## Values of outward shift of the neighbours, density of states near the Fermi level and maximum shift of a host atom for point defects in crystals that contain nitrogen

The table below lists the outward shift of the neighbours, density of states near the Fermi level and maximum shift of a host atom of 9 point defects in crystals that contain nitrogen, calculated with PBEsol in the unnamed plane-wave code.

```
crystal     crystal structure                                      defect  mean outward shift of neighbours (Å)  DOS within 0.4 eV of the Fermi level (states/eV per atom)  max. shift of a host atom (Å)
Zr2HfTiN4                P2/m         Ti-on-Hf antisite, cell of 32 atoms                                -0.029                                                        0.4                          0.039
ZrHfTiN3                 P3m1         Ti-on-Hf antisite, cell of 24 atoms                                -0.029                                                        0.4                          0.052
Zr5HfN6                  P2/m   N vacancy (site 4 of 4), cell of 23 atoms                                 0.053                                                        0.3                          0.054
Hf2Ti3C2N3                R3m   N vacancy (site 3 of 3), cell of 39 atoms                                 0.052                                                        0.3                          0.079
ZrN                 rock salt                Zr vacancy, cell of 53 atoms                                 0.081                                                        0.3                          0.081
HfTiN2                     C2  Ti vacancy (site 1 of 3), cell of 35 atoms                                 0.083                                                        0.4                          0.096
ScHf6N8                 Fm-3m   N vacancy (5-fold site), cell of 59 atoms                                 0.096                                                        0.2                          0.120
In8As5N3                I-4m2   N vacancy (site 1 of 2), cell of 31 atoms                                -0.013                                                        0.3                          0.211
ScCu2N2Cl               P-6m2                 N vacancy, cell of 23 atoms                                 0.235                                                        0.5                          0.873
```

Of the crystals listed, the N vacancy in ScCu2N2Cl has the largest maximum shift of a host atom, at 0.873 Å, and the Ti-on-Hf antisite in Zr2HfTiN4 has the smallest, at 0.039 Å. A larger maximum shift of a host atom tends to go with a larger outward shift of the neighbours, although the relation is not strict.

Against this tendency, the outward shift of the neighbours of the N vacancy in In8As5N3 is smaller than that of the Zr vacancy in ZrN, -0.013 Å as opposed to 0.081 Å, even though the N vacancy in In8As5N3 has the larger maximum shift of a host atom of the two (0.211 Å as opposed to 0.081 Å). The 6 crystals that contain hafnium have a mean maximum shift of a host atom of 0.073 Å, compared with 0.388 Å for the rest.